**Comparison of elastic constant C13, volume per atom and elastic constant C11 across crystals that contain boron**

For 9 crystals that contain boron, the elastic constant C13, volume per atom and elastic constant C11 were calculated with PET-OMAD-S in UPET. The results follow.

\begin{tabular}{lrrr}
\hline
crystal & C13 (GPa) & volume per atom (Å³) & C11 (GPa) \\
\hline
NaBSe2 (P3m1) & 23.84 & 20.643 & 39 \\
B3SbAs2 (I-4m2) & 73.75 & 14.952 & 250 \\
Ta4B3 (R3m) & 155.27 & 13.073 & 370 \\
WMoB4 (R-3m) & 177.60 & 9.040 & 548 \\
ReB2 (P6\_3/mmc) & 158.13 & 8.968 & 587 \\
ScAlB2N4 (R3m) & 106.51 & 8.862 & 334 \\
InB2N3 (P3m1) & 124.35 & 8.698 & 323 \\
WB2 (P6/mmm) & 236.66 & 8.696 & 574 \\
GaBO3 (R-3c) & 95.45 & 8.613 & 429 \\
\hline
\end{tabular}

Of all entries, ReB2 has the highest elastic constant C11, at 587 GPa. NaBSe2 has the lowest, at 39 GPa. Crystals with a higher elastic constant C11 tend to have a higher elastic constant C13 as well. Compare GaBO3 and InB2N3. The elastic constant C11 is higher for GaBO3 (429 GPa) than for InB2N3 (323 GPa), while the elastic constant C13 is lower for GaBO3 (95.45 GPa) than for InB2N3 (124.35 GPa).